Calculations with PBE+D3 in SIESTA supply the ionisation energy, electron affinity and band gap of the 7 sheets that contain bismuth gathered in the following table. The structures used here had been relaxed beforehand with PBE+D3(BJ).

```
crystal             form  ionisation energy (eV)  electron affinity (eV)  band gap (eV)
Bi4AsTe4Cl  single layer                   4.853                    4.52           0.33
Bi2Se3          3 layers                   5.556                    5.12           0.44
BiSbTe3         2 layers                   4.802                    4.27           0.52
Bi5SbTe8Se      2 layers                   4.907                    4.36           0.55
Bi2Te3          2 layers                   4.913                    4.29           0.62
BiSb3Te6    single layer                   4.958                    4.08           0.88
Bi4Sb2Te9   single layer                   5.131                    4.21           0.92
```

Broadly, the electron affinity and the band gap move in opposite directions, with some exceptions. For Bi2Se3, the electron affinity of 5.12 eV exceeds the 4.52 eV of Bi4AsTe4Cl, yet its band gap is larger, 0.44 eV against 0.33 eV, contrary to the trend. Splitting the table, the 4 crystals that contain antimony average 4.23 eV in electron affinity, and the rest 4.64 eV.